# Computed volume per atom, Young's modulus and transverse speed of sound for a set of crystals of four elements

For 15 crystals of four elements, the volume per atom, Young's modulus and transverse speed of sound were calculated with MACE-MPA-0 using MACE 0.3.16. The results are given in the table below.

| crystal | structure | volume per atom (Å³) | Young's modulus (GPa) | transverse speed of sound (km/s) |
|---|---|---|---|---|
| La3Ti2AlO9 | P4/mmm | 12.0 | 239.6 | 3.8 |
| YSc2In3N6 | Cm | 12.8 | 229.8 | 3.7 |
| MnFeCo5Pt | Pmmm | 12.1 | 216.3 | 2.8 |
| MnFe4Ni3Pt2 | Pm | 12.8 | 214.3 | 2.7 |
| MnAlIn2O6 | P-3m1 | 11.7 | 178.5 | 3.4 |
| Fe2Co4SiSb | R-3m | 12.1 | 174.1 | 2.7 |
| PdPtSiGe | Pmn2_1 | 15.8 | 135.4 | 2.2 |
| LaZnPO | R-3m | 18.6 | 125.8 | 2.9 |
| LaMg2NbO6 | C2/m | 13.9 | 111.2 | 3.0 |
| Li8SnPbO8 | Amm2 | 11.3 | 102.9 | 3.1 |
| AlGa2Sb2As | Imm2 | 27.6 | 69.3 | 2.4 |
| GaIn5As4P2 | Pm | 27.6 | 63.7 | 2.2 |
| HfSi4Ge3O16 | P1 | 17.3 | 47.8 | 2.6 |
| Hg3TeSeS | P3m1 | 31.8 | 36.7 | 1.4 |
| Ga2Ag2TeSe3 | Fmm2 | 27.1 | 36.5 | 1.6 |

With 31.8 Å³, Hg3TeSeS showed the largest volume per atom of all entries. At the other end, the volume per atom of Li8SnPbO8 was 11.3 Å³. A tendency was seen for the volume per atom to be smaller in crystals with a higher transverse speed of sound. Compared with Fe2Co4SiSb, LaMg2NbO6 had a higher transverse speed of sound (3.0 km/s against 2.7 km/s) but a larger volume per atom (13.9 Å³ against 12.1 Å³), contrary to the trend. LaZnPO and MnFe4Ni3Pt2 also ran counter to the tendency, in that LaZnPO had a higher transverse speed of sound than MnFe4Ni3Pt2 (2.9 km/s and 2.7 km/s, respectively) but a volume per atom that was larger (18.6 Å³ compared with 12.8 Å³). Averaged over the 3 crystals that contain gallium, the volume per atom was 27.4 Å³, whereas the average over the rest was 15.2 Å³.